## Density and volume per atom for a set of crystals of space group R-3m

The table below lists the density and volume per atom of 10 crystals of space group R-3m, calculated with PET-MAD-S 1.6 in UPET. The column for mean atomic mass needs no calculation, since it follows from the chemical formula.

```
crystal    density (g/cm³)  volume per atom (Å³)  mean atomic mass (u)
GePb                   8.0                29.019                   140
Hg2TeSe                9.7                26.134                   152
BaSr4Al9               3.4                25.684                    52
Ni3Sn2S2               6.9                16.401                    68
Zr5HfN8                6.6                13.459                    53
SrMgF4                 4.0                13.013                    31
Re2PbO6                9.7                12.896                    75
YSc2In2N5              6.4                12.430                    48
Ti4TaC5                6.9                10.412                    43
VWC2                  11.1                 9.713                    65
```

Taken as a whole, the table shows a tendency for the mean atomic mass to be higher in crystals whose density is higher. VWC2 goes against this trend. Its density is higher than that of GePb, 11.1 g/cm³ against 8.0 g/cm³. Yet its mean atomic mass is lower, 65 u against 140 u.

Density is the mean atomic mass divided by the volume per atom. For GePb the volume per atom is 29.019 Å³, and for VWC2 it is 9.713 Å³. The extra room taken by each atom of GePb makes it the less dense crystal even though its atoms are heavier. The density is highest for VWC2 and lowest for BaSr4Al9, with values of 11.1 g/cm³ and 3.4 g/cm³.